This table holds the maximum atomic spin moment and maximum gap near the Fermi level of 8 point defects in crystals that contain magnesium. The numbers come from PBEsol+D3(BJ) calculations run in SIESTA. We did not relax the structures with the same method. The relaxation was done before, with r2SCAN.

| crystal | crystal structure | defect | max. spin moment of an atom (μB) | max. gap near the Fermi level (eV) |
|---|---|---|---|---|
| Mg2Cd3Se4S | Imm2 | As-doped, cell of 30 atoms | 0.55 | 0.85 |
| MgZn2CdO4 | R3m | Cd vacancy, cell of 31 atoms | 0.53 | 0.71 |
| MgSiO3 | R3c | Si vacancy, cell of 39 atoms | 0.50 | 5.25 |
| MgZnSe2 | P3m1 | Zn vacancy (site 3 of 3), cell of 35 atoms | 0.45 | 1.52 |
| MgZn5O6 | C222 | Zn vacancy (site 2 of 3), cell of 23 atoms | 0.39 | 1.28 |
| Mg2SeS | R3m | In-doped, cell of 28 atoms | 0.29 | 1.77 |
| Mg4ZnO5 | R-3m | Zn vacancy, cell of 39 atoms | 0.24 | 3.76 |
| SrMg2N2 | P4mm | 12.5% Cu | 0.22 | 0.56 |

Plot maximum gap near the Fermi level against maximum atomic spin moment for these crystals. The points show no clear pattern. As-doped Mg2Cd3Se4S has the largest maximum atomic spin moment in the table, with 0.55 μB. SrMg2N2 with 12.5% Cu has the smallest maximum atomic spin moment, with 0.22 μB.